### Calculated elastic constant C12 and elastic constant C13 of crystals that contain niobium

I calculated the elastic constant C12 and elastic constant C13 of 6 crystals that contain niobium with SevenNet-0, using SevenNet 0.13.0, and collect the results in the table below. Unlike the other columns, the mean atomic mass is not a result of the calculations but is fixed by the formula. The present results do not establish that every crystal considered here can be synthesized. Some of them are known only from calculations.

```
crystal	structure	C12 (GPa)	C13 (GPa)	mean atomic mass (u)
NbW3	P4/mmm	267.3	254.55	161.11
Nb6PC5	P-31m	217.0	170.79	54.04
HfTi3NbN5	R3m	178.8	222.77	48.50
Nb2V3Mo	R-3m	164.2	172.72	72.43
KNaNb2O6	R3	57.9	52.69	34.39
BaNbMnP2	I-4m2	49.7	55.31	69.42
```

The elastic constant C12 and the elastic constant C13 broadly go together in this table. A higher elastic constant C12 usually comes with a higher elastic constant C13. I find a departure from this tendency in Nb6PC5 and HfTi3NbN5. The elastic constant C12 is 217.0 GPa for Nb6PC5 and 178.8 GPa for HfTi3NbN5, so it is higher for Nb6PC5, yet the elastic constant C13 of Nb6PC5, 170.79 GPa, is lower than the 222.77 GPa of HfTi3NbN5.